Table of formation energy, mean nearest-neighbour distance and density for crystals of space group C2/m

For each of 10 crystals of space group C2/m, the formation energy, mean nearest-neighbour distance and density were calculated with PBE using SIESTA and are given in the table below.

| crystal | formation energy (eV/atom) | mean nearest-neighbour distance (Å) | density (g/cm³) |
|---|---|---|---|
| Si4Ge3 | 0.384 | 2.52 | 3.87 |
| Ga2Ru3Sb2 | -0.044 | 2.59 | 8.41 |
| Ni3Sn2Sb2 | -0.093 | 2.63 | 8.21 |
| CaAl2Ga2 | -0.301 | 2.71 | 3.68 |
| Ni5S8 | -0.327 | 2.28 | 4.49 |
| ZnSnO3 | -1.490 | 1.99 | 5.97 |
| HgSiO3 | -1.580 | 1.85 | 7.70 |
| Zr5CN4 | -1.815 | 2.29 | 7.02 |
| Sc2Si2O7 | -3.126 | 1.73 | 3.31 |
| Lu2Si2O7 | -3.136 | 1.75 | 6.07 |

Of all entries, CaAl2Ga2 has the largest mean nearest-neighbour distance (2.71 Å). The smallest belongs to Sc2Si2O7 (1.73 Å). Sorting by formation energy shows a tendency: a higher formation energy is usually paired with a larger mean nearest-neighbour distance. The tendency does not hold for Si4Ge3 and CaAl2Ga2. Although Si4Ge3 has the higher formation energy, 0.384 eV/atom against -0.301 eV/atom, its mean nearest-neighbour distance of 2.52 Å is smaller than the 2.71 Å of CaAl2Ga2. PBE usually gives volumes slightly larger than measured, and so densities slightly too low.